# Calculated band gap, volume per atom and density for crystals of space group I4_1/amd that contain oxygen

For 8 crystals of space group I4_1/amd that contain oxygen we calculated the band gap, volume per atom and density with r2SCAN+rVV10, using VASP, and the results are collected in the following table. The column with the mean atomic mass needs no calculation, since the formula fixes it.

| crystal | band gap (eV) | mean atomic mass (u) | volume per atom (Å³) | density (g/cm³) |
|---|---|---|---|---|
| LiAlO2 | 7.18 | 16.5 | 7.693 | 3.6 |
| LiInO2 | 2.56 | 38.4 | 10.784 | 5.9 |
| IrO2 | 0.00 | 74.7 | 12.162 | 10.2 |
| NaReO4 | 4.19 | 45.5 | 15.774 | 4.8 |
| RuO2 | 0.00 | 44.4 | 11.947 | 6.2 |
| LiGaO2 | 4.17 | 27.2 | 8.586 | 5.3 |
| LaVO4 | 3.39 | 42.3 | 15.057 | 4.7 |
| NiO2 | 0.00 | 30.2 | 9.741 | 5.2 |

- The mean atomic mass and the volume per atom mostly rise together here.
- The tendency does not hold everywhere. Compare IrO2 and NaReO4: the mean atomic mass is 74.7 u for IrO2 and 45.5 u for NaReO4, while the volume per atom is 12.162 Å³ for IrO2 and 15.774 Å³ for NaReO4, so the volume per atom of IrO2 is smaller.
- Averaged over the 3 crystals that contain lithium, the volume per atom is 9.021 Å³. For the rest it is 12.936 Å³.